# A table of maximum atomic spin moments for crystals of four elements

Here we have calculated the maximum atomic spin moments for 10 crystals of four elements, using LDA as the method and SIESTA 5.4.2 as the program, and collected the results in a table. For these calculations we started from crystal structures that had been relaxed with PBE. The values of mean atomic mass are not outcomes of the calculations but follow from the formula of each crystal.

```
crystal      structure  max. spin moment of an atom (μB)  mean atomic mass (u)
MnCd2SeS2         P3m1                               4.6                    70
Al4Co2NiRh      P4/mmm                               0.2                    48
Ba2MnMoO6       I4/mmm                               4.1                    52
MnFeCoNi2           Pc                               2.7                    57
CaZnFe4O8          R3m                               3.4                    33
FeCo2NiPt4       P-4m2                               2.8                   127
RbBaFe4As4        Cmmm                               0.4                    75
TiCo2SnO6           R3                               2.5                    38
MnFe2Ni7Pt2       Pmmm                               3.3                    81
Mn3Fe2RuAs3       Amm2                               3.2                    67
```

For these crystals, the maximum atomic spin moment varies without any clear link to the mean atomic mass. It can also help to split the table into groups. The 5 crystals that contain manganese have a mean maximum atomic spin moment of 3.6 μB, while the rest have a mean of 1.9 μB.